Calculated maximum gap near the Fermi level, substitution energy and distance to the site's neighbours of point defects in crystals that contain selenium

For 10 point defects in crystals that contain selenium, the maximum gap near the Fermi level, substitution energy and distance to the site's neighbours were calculated with r2SCAN+D3(BJ) in VASP. The values are given below.

| crystal | crystal structure | defect | max. gap near the Fermi level (eV) | substitution energy (eV) | mean distance to neighbours (Å) |
|---|---|---|---|---|---|
| Sb2Te2Se | P-1 | As-doped, cell of 30 atoms | 0.24 | 1.00 | 2.939 |
| Sb4Te5Se | R3m | P-doped, cell of 40 atoms | 0.31 | 1.14 | 2.669 |
| Sn4Se7S | Pm | P-doped, cell of 24 atoms | 0.52 | 2.09 | 2.589 |
| Se | P3_121 | I-doped, cell of 27 atoms | 0.53 | 0.91 | 2.756 |
| PtSnSe2S2 | Pm | I-doped, cell of 24 atoms | 0.62 | 0.38 | 3.000 |
| W3MoSe8 | P-6m2 | Sb-doped, cell of 36 atoms | 0.74 | 2.38 | 2.738 |
| ZrSnSeS3 | P3m1 | N-doped, cell of 24 atoms | 0.82 | 2.54 | 2.209 |
| Ga3Se2S | P3m1 | P-doped, cell of 36 atoms | 0.88 | 1.68 | 2.292 |
| HfSeS | P3m1 | P-doped, cell of 27 atoms | 0.94 | 2.47 | 2.533 |
| AlSe | P-6m2 | P-doped, cell of 32 atoms | 1.03 | 1.76 | 2.312 |

- I-doped PtSnSe2S2 has the largest distance to the site's neighbours (3.000 Å) and N-doped ZrSnSeS3 the smallest distance to the site's neighbours (2.209 Å).
- A higher substitution energy tends to go with a smaller distance to the site's neighbours, though not in every case.
- Against the tendency, the distance to the site's neighbours of Sb-doped W3MoSe8 is larger than that of P-doped Ga3Se2S (2.738 Å against 2.292 Å), although Sb-doped W3MoSe8 has the higher substitution energy (2.38 eV against 1.68 eV).